For 7 crystals with the rutile structure, the table gives the minimum direct gaps obtained from GLLB-SC calculations in GPAW. Structures used here come from an earlier relaxation with r2SCAN+D3(BJ). The column of mean atomic mass needs no calculation, since it follows from the formula.

\begin{tabular}{lrr}
\hline
crystal & minimum direct gap (eV) & mean atomic mass (u) \\
\hline
TeCl2 & 1.956 & 66.17 \\
Li2S & 5.492 & 15.31 \\
TeI2 & 1.575 & 127.13 \\
TeBr2 & 1.691 & 95.80 \\
CS2 & 4.450 & 25.38 \\
Se2C & 3.425 & 56.65 \\
Te2C & 1.672 & 89.07 \\
\hline
\end{tabular}

Among these crystals, Li2S has the largest minimum direct gap, at 5.492 eV, while TeI2 has the smallest, at 1.575 eV. Taken over the whole table, a lower mean atomic mass is mostly found together with a larger minimum direct gap. With a minimum direct gap of 1.691 eV, TeBr2 exceeds Te2C (1.672 eV) in this respect, yet the mean atomic mass of TeBr2, 95.80 u, is higher than that of Te2C, 89.07 u. Along the series TeCl2 1.956 eV, TeBr2 1.691 eV, TeI2 1.575 eV, where one element moves down its group, the minimum direct gap falls at each step.